The table lists the Young's modulus and bulk modulus of 14 crystals that contain potassium, calculated with MACE-MPA-0+D3(BJ) in MACE.

```
crystal             Young's modulus (GPa)  bulk modulus (GPa)
KTiCuN2 (P-4m2)                     50.00                  85
KLaHf2O6 (Pmm2)                    212.86                 154
KScSn2O6 (Amm2)                    164.64                 126
KLaHfSnO6 (P4/mmm)                 225.53                 165
KYS2 (R-3m)                         74.26                  46
RbK5I6 (C2/m)                       16.57                  13
K2BiSbO4 (C2)                       48.58                  32
KNbWO6 (Imma)                      179.52                 101
KNaTa2O6 (R3)                      101.85                  74
KLaAu4O8 (I-4)                      93.95                  90
K2PtI3Br (Amm2)                     18.15                  12
Rb2KNaS6 (Cm)                       22.43                  21
KScHf2O6 (Amm2)                    176.57                 141
K5NaSb2O8 (P2)                      68.88                  57
```

A higher Young's modulus tends to go with a higher bulk modulus. KYS2 and KTiCuN2 run against this: KYS2 has the higher Young's modulus (74.26 GPa against 50.00 GPa), yet its bulk modulus is lower (46 GPa against 85 GPa). The bulk modulus is highest for KLaHfSnO6 and lowest for K2PtI3Br, at 165 GPa and 12 GPa.